Surface energy and mean nearest-neighbour distance for a set of films that contain magnesium

Calculated surface energy and mean nearest-neighbour distance are given for 18 films that contain magnesium, using MACE-MPA-0+D3(BJ) as implemented in MACE 0.3.16.

| crystal | crystal structure | film | surface energy (J/m²) | mean nearest-neighbour distance (Å) |
|---|---|---|---|---|
| LiMgN(001) | Pnma | 12.5 Å | 2.3 | 2.039 |
| MgSnO3(11-20) | R-3 | 7.9 Å | 1.8 | 2.015 |
| MgO(11-20) | wurtzite | 8.3 Å | 1.7 | 1.945 |
| MgTiO3(11-20) | R3c | 5.1 Å | 1.6 | 1.871 |
| MgZnO2(010) | Cm | 5.0 Å | 1.5 | 1.922 |
| Sr2MgB2O6(100) | C2/m | 4.0 Å | 1.3 | 1.656 |
| MgZn2O3(010) | Imm2 | 4.8 Å | 1.3 | 1.907 |
| MgZnCdO3(11-20) | P3m1 | 5.0 Å | 1.2 | 1.958 |
| Mg2Be4P3N(010) | Cm | 5.3 Å | 1.2 | 1.991 |
| MgZn4O5(110) | I4/mmm | 4.3 Å | 1.0 | 2.134 |
| MgBi2O6(100) | P4_2/mnm | 7.3 Å | 1.0 | 2.079 |
| MgBeO2(11-20) | P3m1 | 9.1 Å | 0.9 | 1.681 |
| MgSe(110) | rock salt | 3.9 Å | 0.8 | 2.543 |
| MgS2(11-20) | R-3m | 3.9 Å | 0.7 | 2.236 |
| MgS(001) | rock salt | 15.7 Å | 0.7 | 2.544 |
| Mg2CdSeS2(100) | Cmc2_1 | 12.3 Å | 0.7 | 2.442 |
| MgZnPI(11-20) | P3m1 | 6.4 Å | 0.5 | 2.401 |
| MgTe(11-20) | wurtzite | 20.5 Å | 0.5 | 2.759 |

Among all entries, MgTe(11-20) has the largest mean nearest-neighbour distance at 2.759 Å, while Sr2MgB2O6(100) has the smallest at 1.656 Å. In general, mean nearest-neighbour distance falls as surface energy rises in this set. Compared with MgBeO2(11-20), LiMgN(001) has a higher surface energy (2.3 J/m² versus 0.9 J/m²) and yet a larger mean nearest-neighbour distance (2.039 Å versus 1.681 Å).